This data set lists the Young's modulus, Debye temperature and mean nearest-neighbour distance of 12 crystals that contain copper. All values were calculated with MACE-MPA-0 in MACE 0.3.16.

| crystal | Young's modulus (GPa) | elastic Debye temperature (K) | mean nearest-neighbour distance (Å) |
|---|---|---|---|
| CdCu2GeTe4 (Ama2) | 30.70 | 151.8 | 2.623 |
| CuPbTe2 (P4/mmm) | 42.29 | 157.6 | 3.070 |
| GaCuHg2Se3S (Cc) | 47.11 | 186.4 | 2.453 |
| CoCuSn8 (C222) | 47.32 | 177.3 | 2.707 |
| NiCuAgSn (Pmn2_1) | 68.20 | 218.4 | 2.676 |
| CuSiAsS (R3m) | 77.90 | 328.2 | 2.239 |
| Ti2CuPd (Pmm2) | 88.57 | 284.0 | 2.714 |
| ScGaCu2O4 (P-6m2) | 122.65 | 431.4 | 1.913 |
| TiAlCuRh (P4mm) | 123.10 | 349.4 | 2.591 |
| Ni3Cu3Sn2 (Pmm2) | 126.15 | 316.7 | 2.598 |
| Ba2LaVCu2O8 (P4/mmm) | 140.77 | 411.3 | 2.113 |
| Co2Cu (P-3m1) | 224.89 | 463.8 | 2.481 |

The largest mean nearest-neighbour distance in the table belongs to CuPbTe2 (3.070 Å), and the smallest to ScGaCu2O4 (1.913 Å). Crystals with a higher Debye temperature generally have a smaller mean nearest-neighbour distance, although the pattern is not without exceptions. One counter-example is Ti2CuPd, whose Debye temperature of 284.0 K is higher than the 151.8 K of CdCu2GeTe4. Even so, its mean nearest-neighbour distance is larger, at 2.714 Å compared with 2.623 Å. Not every crystal in this data set has necessarily been made. The calculations do not settle that question, and some entries are purely theoretical.